## Calculated values of outward shift of the neighbours, defect formation energy and maximum shift of a host atom for point defects in crystals that contain phosphorus

Calculations with PET-OMAD-S, performed in UPET 0.3.1, yield the outward shift of the neighbours, defect formation energy and maximum shift of a host atom of the 9 point defects in crystals that contain phosphorus listed below.

| crystal | crystal structure | defect | mean outward shift of neighbours (Å) | defect formation energy (eV) | max. shift of a host atom (Å) |
|---|---|---|---|---|---|
| Ga2In2As3P | P3m1 | Ga-on-P antisite, cell of 32 atoms | 0.002 | 1.658 | 0.054 |
| Al2AsP | P-4m2 | P-on-As antisite, cell of 32 atoms | -0.063 | -0.286 | 0.063 |
| In4Sb3P | P-4m2 | Sb-on-In antisite (next to 2 P and 2 Sb), cell of 32 atoms | 0.064 | 1.080 | 0.089 |
| Al6Sb2AsP3 | C2 | As-on-Sb antisite, cell of 36 atoms | -0.139 | -0.793 | 0.150 |
| NbAsP | C2/m | As-on-Nb antisite, cell of 36 atoms | 0.105 | 3.489 | 0.196 |
| Ni2P | P-62m | P-on-Ni antisite (11-fold site), cell of 27 atoms | 0.035 | 1.456 | 0.268 |
| MoP | NiAs type | Mo-on-P antisite, +1% biaxial strain in the (0001) plane, cell of 36 atoms | 0.154 | 5.895 | 0.283 |
| AlGaPN | Pmm2 | Al vacancy, cell of 31 atoms | 0.326 | 3.723 | 0.622 |
| Ga2SbP | P-4m2 | Sb vacancy, +1% biaxial strain in the (001) plane, cell of 31 atoms | -0.455 | 2.045 | 0.678 |

With respect to the defect formation energy, the extremes are the Mo-on-P antisite in MoP at 5.895 eV and the As-on-Sb antisite in Al6Sb2AsP3 at -0.793 eV. A higher defect formation energy goes, as a rule, with a larger outward shift of the neighbours.

A counterexample is provided by the Sb vacancy in Ga2SbP and the Sb-on-In antisite in In4Sb3P. The defect formation energy is 2.045 eV for the Sb vacancy in Ga2SbP and 1.080 eV for the Sb-on-In antisite in In4Sb3P, so that of the Sb vacancy in Ga2SbP is higher. The outward shift of the neighbours is -0.455 Å for the Sb vacancy in Ga2SbP and 0.064 Å for the Sb-on-In antisite in In4Sb3P, so that of the Sb vacancy in Ga2SbP is smaller. Averaged over the 3 crystals that contain antimony, the defect formation energy is 0.777 eV, compared with 2.656 eV for the others. The defect energies are for neutral defects, with atoms exchanged with the pure elements.